**Calculated band gap and formation energy of crystals of space group Cmc2_1**

Here are 10 crystals of space group Cmc2_1 with their band gap and formation energy, all calculated with r2SCAN in the unnamed code.

```json
[
  {"crystal": "BaMgF4", "band gap (eV)": 8.0, "formation energy (eV/atom)": -4.02},
  {"crystal": "LaTaO4", "band gap (eV)": 3.9, "formation energy (eV/atom)": -3.52},
  {"crystal": "YTaO4", "band gap (eV)": 4.1, "formation energy (eV/atom)": -3.48},
  {"crystal": "ScTaO4", "band gap (eV)": 4.2, "formation energy (eV/atom)": -3.34},
  {"crystal": "Hf2N2O", "band gap (eV)": 3.8, "formation energy (eV/atom)": -2.22},
  {"crystal": "LaTaTe4", "band gap (eV)": 0.0, "formation energy (eV/atom)": -0.78},
  {"crystal": "Cu2SiS3", "band gap (eV)": 1.5, "formation energy (eV/atom)": -0.57},
  {"crystal": "CrMo2N3", "band gap (eV)": 0.0, "formation energy (eV/atom)": -0.46},
  {"crystal": "WMo2N3", "band gap (eV)": 0.0, "formation energy (eV/atom)": -0.41},
  {"crystal": "RuMo2N3", "band gap (eV)": 0.0, "formation energy (eV/atom)": -0.20}
]
```

With one element going down a group (ScTaO4 4.2 eV, YTaO4 4.1 eV, LaTaO4 3.9 eV), the band gap falls step by step. The formation energy and the band gap mostly run against each other. A higher formation energy usually comes with a smaller band gap. Against this tendency, ScTaO4 has a higher formation energy than LaTaO4 (-3.34 eV/atom against -3.52 eV/atom) and yet a larger band gap (4.2 eV against 3.9 eV). Of the crystals in the table, 3 contain molybdenum. Their mean band gap is 0.0 eV, against 3.6 eV for the others.